### Lattice parameter a, density and formation energy of crystals with the rock-salt structure

For 9 crystals with the rock-salt structure, the lattice parameter a, density and formation energy were calculated with MACE-MPA-0, using MACE. The results are gathered in the table below. The column with the mean atomic mass is not calculated. Its values follow from the formula of each crystal.

| crystal | a (Å) | density (g/cm³) | formation energy (eV/atom) | mean atomic mass (u) |
|---|---|---|---|---|
| YSb | 6.2192 | 5.8 | -1.1693 | 105.3 |
| AgTe | 5.8635 | 7.8 | -0.0350 | 117.7 |
| YAs | 5.8437 | 5.5 | -1.5570 | 81.9 |
| TbSe | 5.7825 | 8.2 | -1.7845 | 119.0 |
| YP | 5.6694 | 4.4 | -1.6435 | 59.9 |
| TaGe | 5.2319 | 11.8 | 0.0909 | 126.8 |
| YN | 4.9155 | 5.8 | -1.7483 | 51.5 |
| PdO | 4.5193 | 8.8 | -0.1170 | 61.2 |
| TiO | 4.2596 | 5.5 | -2.5082 | 31.9 |

If we compare the density with the mean atomic mass, we see a general tendency for a higher density to come with a higher mean atomic mass. We should not read too much into this tendency. For YN the density is 5.8 g/cm³ and for YAs it is 5.5 g/cm³, so YN has the higher density. Its mean atomic mass, however, is lower, at 51.5 u against 81.9 u. Although the atoms of YAs are heavier, it is the less dense of the two. They take up more room, 24.94 Å³ per atom against 14.85 Å³ for YN, and since density is the mean atomic mass divided by the volume per atom, this explains the difference.